Calculated electron affinity, ionisation energy and band gap of films that contain phosphorus

We report the electron affinity, ionisation energy and band gap of 13 films that contain phosphorus, calculated at the MS2 level with GPAW. The geometries used here come from earlier relaxations with PBE.

```
crystal          crystal structure    film  electron affinity (eV)  ionisation energy (eV)  band gap (eV)
Al2GaP3(11-20)                P3m1   3.9 Å                    3.68                   6.203           2.52
AlGaInP3(010)                   Cm   6.0 Å                    4.84                   5.693           0.85
Ga3SbAsP(11-20)               P3m1   6.2 Å                    4.75                   5.187           0.44
Al2GaAs2P(010)                  Cm   8.0 Å                    4.16                   5.649           1.49
Ga2AsP(100)                 Pmn2_1   5.9 Å                    4.51                   5.675           1.16
AlB2P3(11-20)                 P3m1   8.5 Å                    4.65                   5.446           0.80
GaP(110)               zinc blende   9.7 Å                    4.34                   5.600           1.26
GaPO4(100)                     I-4  10.0 Å                    5.15                   8.585           3.43
AlGa3As2P2(010)                 Cm   9.9 Å                    4.33                   5.438           1.10
GaAlP2(11-20)                 P3m1   9.7 Å                    3.87                   5.866           2.00
AlP(110)               zinc blende   9.7 Å                    4.64                   6.030           1.39
B2PN(11-20)                    R3m  10.2 Å                    4.69                   4.989           0.30
Ga4As3P(010)                    Cm   8.0 Å                    4.01                   5.281           1.28
```

Among these crystals, GaPO4(100) has the largest band gap (3.43 eV) and B2PN(11-20) the smallest (0.30 eV). The band gap and the ionisation energy broadly rise together: where the band gap is larger, the ionisation energy is mostly higher. Ga4As3P(010) and AlGaInP3(010) go against this trend: Ga4As3P(010) has the larger band gap of the two (1.28 eV against 0.85 eV), yet its ionisation energy is lower (5.281 eV against 5.693 eV).